For 14 films with (11-20) faces I computed density of states near the Fermi level and work function at the PBEsol level in VASP 6.6.1. The table gives the values. I took the crystal structures from a previous relaxation with PBE.

| crystal | crystal structure | film | DOS within 0.2 eV of the Fermi level (states/eV per atom) | work function (eV) |
|---|---|---|---|---|
| WMo2N3(11-20) | – | 9 Å, W at the surface | 0.65 | 4.72 |
| AuPdSn2(11-20) | P-3m1 | 8.5 Å | 0.54 | 4.50 |
| CoRh(11-20) | R-3m | 7.9 Å | 1.50 | 4.49 |
| InCu2Sb(11-20) | P-6m2 | 12.6 Å | 0.39 | 4.42 |
| Si3SnC2(11-20) | P3m1 | 7.0 Å | 0.18 | 4.38 |
| TaVC2(11-20) | R-3m | 6.2 Å | 0.58 | 4.33 |
| ZrTiGe2(11-20) | P-6m2 | 7.9 Å | 0.66 | 4.20 |
| Ti4PdSi(11-20) | P-6m2 | 9.0 Å | 1.53 | 4.17 |
| CaAlSi(11-20) | P-6m2 | 16.8 Å | 0.39 | 4.16 |
| Nb2CO(11-20) | P-6m2 | 9.0 Å | 0.65 | 4.06 |
| VN(11-20) | WC type | 4.1 Å | 1.07 | 4.06 |
| TiIn(11-20) | WC type | 4.6 Å | 0.92 | 3.97 |
| BaGaCu2(11-20) | R-3m | 8.7 Å | 0.71 | 3.11 |
| Ca2P(11-20) | R-3m | 14.6 Å | 0.51 | 2.95 |

I see no clear relation between the work function and the density of states near the Fermi level in this table. With work functions of 4.50 eV and 4.49 eV, AuPdSn2(11-20) and CoRh(11-20) are nearly alike in this respect, but not in density of states near the Fermi level, which is 0.54 states/eV per atom and 1.50 states/eV per atom. The largest work function in the table belongs to WMo2N3(11-20) (4.72 eV), the smallest to Ca2P(11-20) (2.95 eV).